### Calculated distance to the site's neighbours and change in volume per atom of nickel-doped crystals

The table below lists the distance to the site's neighbours and change in volume per atom of 7 nickel-doped crystals, as calculated with GFN1-xTB in tblite.

| crystal | crystal structure | defect | mean distance to neighbours (Å) | change in volume (%) |
|---|---|---|---|---|
| Sn | diamond | Ni-doped, cell of 32 atoms | 2.25 | -5.33 |
| Co3Si | P6_3/mmc | Ni-doped, cell of 24 atoms | 2.47 | 0.52 |
| CoSi | P2_13 | Ni-doped, cell of 32 atoms | 2.60 | 0.33 |
| Co4Si3Ge | R3 | Ni-doped, cell of 32 atoms | 2.60 | 0.22 |
| Rh | fcc | Ni-doped, cell of 27 atoms | 2.70 | -0.49 |
| Ru | fcc | Ni-doped, cell of 27 atoms | 2.75 | -0.13 |
| Ti | hcp | Ni-doped, cell of 36 atoms | 2.93 | -0.82 |

At one end of the range lies Ni-doped Co3Si, whose change in volume per atom of 0.52 % is the largest in the table. At the other end lies Ni-doped Sn, with -5.33 %. The change in volume per atom and the distance to the site's neighbours appear to vary independently of each other in this set. The 3 crystals that contain silicon have a mean change in volume per atom of 0.36 %, whereas the mean for the others is -1.69 %.